## Exercise on point defects in crystals that contain strontium: maximum atomic spin moment and maximum gap near the Fermi level

We start from 12 point defects in crystals that contain strontium. For each of them the table gives the maximum atomic spin moment and maximum gap near the Fermi level, calculated at the r2SCAN level with VASP. Each crystal structure was first relaxed with PBEsol, and the calculations started from these geometries.

```
crystal     crystal structure                                                                defect  max. spin moment of an atom (μB)  max. gap near the Fermi level (eV)
Sr2NiMoO6                I4/m                                            Cu-doped, cell of 40 atoms                               1.7                               0.314
SrBi2O6                 P-31m                                     Bi interstitial, cell of 28 atoms                               0.0                               0.976
Sr2GeO4                  Ama2                                             F-doped, cell of 42 atoms                               0.2                               1.633
BaSrNiMoO6              F-43m                                            Al-doped, cell of 40 atoms                               1.7                               1.671
Ba2SrTi3O9               P4mm                            Ba vacancy (site 2 of 2), cell of 29 atoms                               0.2                               1.983
SrTiO3       cubic perovskite                                          Sr vacancy, cell of 34 atoms                               0.1                               2.229
BaSrTiO4                 I4mm                                          Ba vacancy, cell of 34 atoms                               0.2                               2.318
Sr3HfTi2O9               Cmmm                                            Ga-doped, cell of 30 atoms                               0.1                               2.979
BaSr2O3                 P-3m1                                          Sr vacancy, cell of 23 atoms                               0.2                               3.054
Sr2BBrN2                 R-3m                                           N vacancy, cell of 23 atoms                               0.1                               3.099
SrAl4O7                  C2/c                            Al vacancy (site 2 of 2), cell of 23 atoms                               0.7                               3.384
SrCaF4                   R-3m  In-doped, −1.5% biaxial strain in the (0001) plane, cell of 24 atoms                               0.5                               4.305
```

Knowing the maximum gap near the Fermi level of a crystal here tells us little about its maximum atomic spin moment. Of the crystals in the table, In-doped SrCaF4 has the largest maximum gap near the Fermi level, 4.305 eV, and Cu-doped Sr2NiMoO6 has the smallest, 0.314 eV.